### Calculated volume per atom and elastic constant C11 of crystals that contain magnesium

Below are 11 crystals that contain magnesium with their volume per atom and elastic constant C11, calculated with MACE-MPA-0 using MACE 0.3.16.

```json
[
  {"crystal": "MgHfN2", "structure": "P3m1", "volume per atom (Å³)": 12.57, "C11 (GPa)": 331.68},
  {"crystal": "Mg2ZrSiO6", "structure": "R3", "volume per atom (Å³)": 10.32, "C11 (GPa)": 318.05},
  {"crystal": "MgCo2O3", "structure": "P3m1", "volume per atom (Å³)": 12.34, "C11 (GPa)": 217.40},
  {"crystal": "Mg2Zn2CdO5", "structure": "R3m", "volume per atom (Å³)": 13.17, "C11 (GPa)": 169.32},
  {"crystal": "MgCdO2", "structure": "P-4m2", "volume per atom (Å³)": 14.46, "C11 (GPa)": 152.35},
  {"crystal": "Mg3Zn3Cd2O8", "structure": "P3m1", "volume per atom (Å³)": 13.36, "C11 (GPa)": 148.90},
  {"crystal": "Mg2Zn3Se5", "structure": "R3m", "volume per atom (Å³)": 25.11, "C11 (GPa)": 83.39},
  {"crystal": "La3MgO", "structure": "Pm-3m", "volume per atom (Å³)": 26.50, "C11 (GPa)": 83.19},
  {"crystal": "MgZn2Te3", "structure": "P3m1", "volume per atom (Å³)": 31.47, "C11 (GPa)": 69.12},
  {"crystal": "MgPbTeSe", "structure": "R3m", "volume per atom (Å³)": 28.26, "C11 (GPa)": 69.12},
  {"crystal": "Mg7Hf", "structure": "Fm-3m", "volume per atom (Å³)": 22.65, "C11 (GPa)": 53.70}
]
```

- The volume per atom mostly goes down as the elastic constant C11 goes up.
- La3MgO and Mg7Hf run the other way. The elastic constant C11 of La3MgO, at 83.19 GPa, is higher than the 53.70 GPa of Mg7Hf, yet the volume per atom of La3MgO is larger, at 26.50 Å³ against 22.65 Å³.
- The range of elastic constant C11 runs from 53.70 GPa for Mg7Hf up to 331.68 GPa for MgHfN2.